**A table of elastic constant C12, mean nearest-neighbour distance and shear modulus for crystals of space group Pm-3m**

Calculated elastic constant C12, mean nearest-neighbour distance and shear modulus are given for 14 crystals of space group Pm-3m, using PBEsol as implemented in VASP.

```
crystal   C12 (GPa)  mean nearest-neighbour distance (Å)  shear modulus (GPa)
Ba3GeSe4      12.98                                3.204                   22
Sb            18.09                                3.063                   24
La3TlC        33.80                                2.795                   37
Mg4N          46.78                                2.373                   41
Sr3PN         16.15                                2.715                   43
MgSc3C        65.73                                2.476                   49
Ni3AgC       146.01                                2.047                   67
Y3TlC         33.89                                2.631                   68
Sc3TlC        42.42                                2.438                   88
YRh3C        158.01                                2.232                   88
ScIn3N4      128.47                                2.307                  109
ScCo3C       136.01                                2.036                  109
Fe3GeC       120.27                                2.000                  155
Sc3AlN4      116.83                                2.197                  169
```

Crystals with a higher elastic constant C12 tend to have a smaller mean nearest-neighbour distance. This does not hold for YRh3C and Fe3GeC: YRh3C has the higher elastic constant C12 (158.01 GPa against 120.27 GPa), but its mean nearest-neighbour distance is larger (2.232 Å against 2.000 Å).

Down the group in the series Sc3TlC 42.42 GPa, Y3TlC 33.89 GPa, La3TlC 33.80 GPa, elastic constant C12 falls at each step. The 3 crystals that contain thallium have a mean elastic constant C12 of 36.70 GPa, the others 87.76 GPa.